**Selected crystals that contain cerium: calculated density of states near the Fermi level, Fermi velocity and degree of spin polarisation near the Fermi level**

The table lists the density of states near the Fermi level, Fermi velocity and degree of spin polarisation near the Fermi level of 6 crystals that contain cerium, calculated with r2SCAN in VASP. The atomic positions and cell shapes come from an earlier relaxation with PBEsol.

| crystal | structure | DOS within 0.2 eV of the Fermi level (states/eV per atom) | mean Fermi velocity (×10⁵ m/s) | degree of spin polarisation (%) |
|---|---|---|---|---|
| CeTe | rock salt | 3.77 | 0.97 | 82 |
| CePt | Cmcm | 2.57 | 1.59 | 68 |
| Ce3Sn | Cu3Au type | 1.88 | 2.01 | 29 |
| Ce3Ga | Cu3Au type | 1.78 | 2.01 | 34 |
| Ce3Tl | Cu3Au type | 1.74 | 1.54 | 52 |
| Ce3In | Cu3Au type | 1.71 | 1.59 | 51 |

A higher degree of spin polarisation near the Fermi level mostly goes with a lower Fermi velocity in these crystals. An exception is CePt: its degree of spin polarisation near the Fermi level is higher than that of Ce3Tl (68 % against 52 %), yet its Fermi velocity is higher (1.59 ×10⁵ m/s against 1.54 ×10⁵ m/s). The degree of spin polarisation near the Fermi level ranges from 29 % for Ce3Sn to 82 % for CeTe.